The table below collects the mean nearest-neighbour distance, formation energy and density for 10 crystals that contain antimony. Every value comes from a PBEsol calculation carried out in VASP.

```
crystal        structure  mean nearest-neighbour distance (Å)  formation energy (eV/atom)  density (g/cm³)
Sn6SbAs3            R-3m                                2.909                      0.1713             5.64
Na2LaBiSb         P4/nmm                                3.010                     −0.4336             5.80
Al4Ga5InSb10          Pm                                2.659                     −0.0983             5.05
CuSbF4              Cmmm                                2.138                     −1.7028             4.94
Ge3Sb4              P31c                                2.697                      0.2048             5.52
YSc3Ga3In2Sb9       P31m                                2.879                     −0.3120             6.36
Al3InSb2As2           Pm                                2.535                     −0.2099             4.50
VSb2              I4/mcm                                2.797                     −0.1334             8.35
Al4GaSb5             R3m                                2.664                     −0.1107             4.47
TiCdSb2              R3m                                2.749                      0.1197             6.53
```

As a rule, though not without exceptions, the crystals whose density is higher are also those whose mean nearest-neighbour distance is larger. One departure from this trend is VSb2: its density of 8.35 g/cm³ is higher than that of Na2LaBiSb (5.80 g/cm³), yet its mean nearest-neighbour distance, 2.797 Å, is smaller than the 3.010 Å of Na2LaBiSb.